# Crystals that contain indium with their computed band gaps

For 7 crystals that contain indium, the table gives the band gaps. These are calculated values, obtained with PBE0@PBE in GPAW. Structures were relaxed with PBEsol first, and the properties were then calculated on those fixed structures with a different method. The mean atomic mass column is derived from the formula and is not a computed property.

```json
[
  {"crystal": "AlIn2AsP2", "structure": "I-4m2", "mean atomic mass (u)": 66, "band gap (eV)": 2.23},
  {"crystal": "Al7InN8", "structure": "Cm", "mean atomic mass (u)": 26, "band gap (eV)": 4.57},
  {"crystal": "InNO3", "structure": "R3m", "mean atomic mass (u)": 35, "band gap (eV)": 3.90},
  {"crystal": "AlIn3As4", "structure": "Cm", "mean atomic mass (u)": 84, "band gap (eV)": 1.47},
  {"crystal": "AlGaInP3", "structure": "Cm", "mean atomic mass (u)": 51, "band gap (eV)": 2.85},
  {"crystal": "AlGaIn2N4", "structure": "Pm", "mean atomic mass (u)": 48, "band gap (eV)": 2.39},
  {"crystal": "GaIn3O6", "structure": "R3", "mean atomic mass (u)": 51, "band gap (eV)": 3.64}
]
```

As a rough rule in this set, the higher the mean atomic mass, the smaller the band gap, with some pairs breaking the pattern. There are exceptions, GaIn3O6 among them. Its mean atomic mass (51 u) is higher than that of AlGaIn2N4 (48 u), while its band gap (3.64 eV) is larger than that of AlGaIn2N4 (2.39 eV). At 4.57 eV, Al7InN8 tops the table in band gap, while AlIn3As4 sits at the bottom with 1.47 eV. For the 3 entries that contain nitrogen, the band gap averages 3.62 eV. For all other entries the average is 2.55 eV.